For 12 films that contain magnesium, density of states near the Fermi level and work function were calculated with PBE using CP2K. The results are given below. All structures were first relaxed with PBEsol and then used as input.

```
crystal            crystal structure                     film  DOS within 0.2 eV of the Fermi level (states/eV per atom)  work function (eV)
Mg5Mn2Zn3O10(001)                  –  11 Å, Mn at the surface                                                      0.043                1.78
CaMg2(10-10)                P6_3/mmc                    5.4 Å                                                      0.698                2.87
NaCa2MgSi2(010)                    –   9 Å, Na at the surface                                                      0.591                2.97
YMgAu2(110)                        –    9 Å, Y at the surface                                                      0.537                3.03
MgGa5Pt6(110)                      –  10 Å, Mg at the surface                                                      0.370                3.77
MgAg(10-10)                     R-3m                    4.3 Å                                                      0.446                3.79
MgAl2Cu(001)                    Cmcm                    7.0 Å                                                      0.398                3.90
MgZr3(111)                Cu3Au type                    7.7 Å                                                      1.588                4.16
MgAg2(001)                         –  10 Å, Ag at the surface                                                      0.307                4.19
MgSb2(010)                    P2_1/m                    8.1 Å                                                      0.301                4.25
MgSc5Al3(10-10)                    –  13 Å, Mg at the surface                                                      1.033                4.26
MgMnS2(001)                        –  10 Å, Mn at the surface                                                      0.086                4.28
```

MgMnS2(001) has the largest work function, at 4.28 eV. Mg5Mn2Zn3O10(001) has the smallest, at 1.78 eV. No clear relation between work function and density of states near the Fermi level is seen in this table. The work function of MgAg2(001) (4.19 eV) is close to that of MgSc5Al3(10-10) (4.26 eV), while their densities of states near the Fermi level are 0.307 states/eV per atom and 1.033 states/eV per atom.